**Computed estimated Vickers hardness, transverse speed of sound and refractive index of crystals that contain silicon**

Here are 11 crystals that contain silicon with their estimated Vickers hardness, transverse speed of sound and refractive index, calculated with PBE using Quantum ESPRESSO.

| crystal | estimated Vickers hardness (GPa) | transverse speed of sound (km/s) | long-wavelength refractive index |
|---|---|---|---|
| Si5SnC6 (P3m1) | 23.41 | 6.2 | 2.75 |
| Si5SnC6 (P31m) | 24.30 | 6.3 | 2.76 |
| SiC (wurtzite) | 27.89 | 7.6 | 2.65 |
| Si3SnC4 (P-43m) | 22.15 | 5.8 | 2.81 |
| Si3N4 (P6_3/m) | 18.06 | 6.2 | 2.07 |
| SiC (P6_3mc) | 28.05 | 7.6 | 2.67 |
| SiGe5N8 (I-4) | 16.12 | 4.5 | 2.37 |
| SiSn3C4 (P-43m) | 15.12 | 4.1 | 3.06 |
| Si3N4 (Fd-3m) | 37.42 | 7.9 | 2.30 |
| Si3N4 (I-43d) | 22.39 | 6.6 | 2.17 |
| SiC (zinc blende) | 28.18 | 7.7 | 2.64 |

There is a tendency for a higher estimated Vickers hardness to come with a higher transverse speed of sound. Against this, Si5SnC6 (P3m1) has a higher estimated Vickers hardness than Si3N4 (I-43d) (23.41 GPa against 22.39 GPa), while its transverse speed of sound is lower: 6.2 km/s against 6.6 km/s. Averaged over the 4 crystals that contain tin, the transverse speed of sound comes to 5.6 km/s. For the rest it is 6.9 km/s.